Table of formation energy and net spin moment per atom for crystals that contain arsenic

This entry gives the calculated formation energy and net spin moment per atom for 8 crystals that contain arsenic, obtained with PBEsol in GPAW 26.7.0. The formula gives the mean atomic mass directly. It is not an outcome of the calculations.

<table>
<tr><th>crystal</th><th>structure</th><th>formation energy (eV/atom)</th><th>mean atomic mass (u)</th><th>net moment per atom (μB)</th></tr>
<tr><td>MoAs2</td><td>Pa-3</td><td>0.381</td><td>81.9</td><td>0.7</td></tr>
<tr><td>VMnPbAs</td><td>P3m1</td><td>0.067</td><td>97.0</td><td>0.7</td></tr>
<tr><td>RbMn2AsSe</td><td>I-4m2</td><td>0.014</td><td>69.8</td><td>1.7</td></tr>
<tr><td>Mg3V2As3</td><td>R32</td><td>-0.072</td><td>49.9</td><td>0.6</td></tr>
<tr><td>Na4Mn4As3P</td><td>P4mm</td><td>-0.371</td><td>47.3</td><td>0.0</td></tr>
<tr><td>MnCoAs2P2</td><td>P2/m</td><td>-0.414</td><td>54.3</td><td>0.1</td></tr>
<tr><td>CaMn2AsP</td><td>I4mm</td><td>-0.683</td><td>51.2</td><td>0.6</td></tr>
<tr><td>LaCoAsO</td><td>P4/nmm</td><td>-1.886</td><td>72.2</td><td>0.1</td></tr>
</table>

The formation energy and the net spin moment per atom mostly rise together: a higher formation energy usually comes with a larger net spin moment per atom. Against the trend, the net spin moment per atom of Na4Mn4As3P is smaller than that of CaMn2AsP, 0.0 μB against 0.6 μB, although its formation energy is higher, -0.371 eV/atom against -0.683 eV/atom. The net spin moment per atom ranges from 0.0 μB for Na4Mn4As3P to 1.7 μB for RbMn2AsSe. The 3 crystals that contain phosphorus have a mean net spin moment per atom of 0.2 μB, the others a mean of 0.8 μB.